**Results for crystals that contain lithium: density, mean nearest-neighbour distance and formation energy**

Below are calculated values for 16 crystals that contain lithium. The table gives the density, mean nearest-neighbour distance and formation energy, computed with MACE-MPA-0 in MACE 0.3.16. Unlike the other columns, the mean atomic mass was not calculated. It is taken from the formula.

```
crystal     structure  mean atomic mass (u)  density (g/cm³)  mean nearest-neighbour distance (Å)  formation energy (eV/atom)
Li3Ga2Ag3       P-6m2                  60.5              6.1                                2.810                      -0.207
LiZn2Ni       Heusler                  49.1              6.4                                2.553                      -0.248
LiAg3O2         Pn-3m                  60.4              6.7                                2.445                      -0.341
LiGa2Ru       Heusler                  61.9              7.5                                2.608                      -0.350
Li2AgSn         F-43m                  60.1              5.6                                2.849                      -0.376
LiMnPd2       Heusler                  68.7              7.9                                2.652                      -0.381
LiAgB2S4          I-4                  33.1              3.5                                2.086                      -0.525
LiSbS2       I4_1/amd                  48.2              3.9                                2.720                      -0.672
LiCr4AlS8       F-43m                  35.6              3.3                                2.343                      -0.859
LiAg3Cl4         C2/m                  59.0              4.6                                2.712                      -0.860
LiVS2           P-3m1                  30.5              3.3                                2.462                      -1.086
K2LiOs2O6         R-3                  51.1              6.0                                2.157                      -1.409
Rb2Li2Br2O     I4/mmm                  51.5              3.4                                2.625                      -1.567
Na3LiC2O6          Cm                  16.3              2.2                                1.628                      -1.885
LiZnP2HO7         P-1                  20.6              3.2                                1.533                      -2.141
LiTi2SbO6          R3                  32.0              4.5                                1.926                      -2.572
```

At the top of the range in mean nearest-neighbour distance is Li2AgSn, with 2.849 Å. At the bottom is LiZnP2HO7, with 1.533 Å. In general, a larger mean nearest-neighbour distance goes with a higher mean atomic mass. An exception to the trend: LiSbS2 has a larger mean nearest-neighbour distance than LiAg3O2 (2.720 Å against 2.445 Å), but a lower mean atomic mass (48.2 u against 60.4 u). Likewise, Li2AgSn and LiMnPd2 run against the tendency. For Li2AgSn, the mean nearest-neighbour distance is 2.849 Å and the mean atomic mass is 60.1 u. For LiMnPd2, the values are 2.652 Å and 68.7 u. So Li2AgSn has the larger mean nearest-neighbour distance but the lower mean atomic mass. With almost equal mean nearest-neighbour distances (2.445 Å and 2.462 Å), LiAg3O2 and LiVS2 still differ clearly in mean atomic mass: 60.4 u against 30.5 u.